We consider 6 films with (110) faces. Their work function and density of states near the Fermi level were calculated at the PW91 level with PySCF and are listed in the table. The crystal structures had been relaxed with PBE before these calculations.

```
crystal        crystal structure                    film  work function (eV)  DOS within 0.2 eV of the Fermi level (states/eV per atom)
Mo(110)                        –  9 Å, Mo at the surface               4.817                                                      0.974
WMo(110)                       –   9 Å, W at the surface               4.966                                                      0.769
TaWMo2(110)              Heusler                   9.1 Å               4.778                                                      0.740
ZnRhIrGe(110)              F-43m                   6.5 Å               4.948                                                      0.554
PtSn4(110)                  Ccce                   8.5 Å               4.161                                                      0.478
InSe(110)              rock salt                   8.4 Å               4.308                                                      0.203
```

Of all entries, Mo(110) shows the highest density of states near the Fermi level and InSe(110) the lowest, at 0.974 states/eV per atom and 0.203 states/eV per atom respectively. As a rule, though not without exceptions, the crystals with the larger work functions also show the higher densities of states near the Fermi level. WMo(110) runs against this trend. Its work function is larger than that of Mo(110) (4.966 eV against 4.817 eV), yet its density of states near the Fermi level is lower (0.769 states/eV per atom against 0.974 states/eV per atom).